A survey of work function and density of states near the Fermi level in films with (110) faces

For 8 films with (110) faces we collect here the work function and density of states near the Fermi level, obtained from calculations with WC in PySCF. The geometries used here come from an earlier relaxation with PBE.

| crystal | crystal structure | film | work function (eV) | DOS within 0.2 eV of the Fermi level (states/eV per atom) |
|---|---|---|---|---|
| TaNb3(110) | Fm-3m | 11.7 Å | 4.938 | 1.44 |
| AlPt(110) | CsCl type | 19.7 Å | 4.895 | 0.35 |
| K(110) | bcc | 11.2 Å | 2.409 | 0.88 |
| Nb(110) | bcc | 9.4 Å | 4.896 | 1.34 |
| KPb2(110) | – | 11 Å, Pb at the surface | 4.367 | 1.37 |
| NbAu(110) | – | 9 Å, Au at the surface | 4.725 | 0.88 |
| CuAu(110) | P4/mmm | 8.1 Å | 5.058 | 0.31 |
| Li2CuGe(110) | F-43m | 8.5 Å | 4.027 | 0.38 |

In this set, no crystal exceeds TaNb3(110) in density of states near the Fermi level (1.44 states/eV per atom), and none falls below CuAu(110) (0.31 states/eV per atom). In this table, the work function and the density of states near the Fermi level show no clear relation to each other.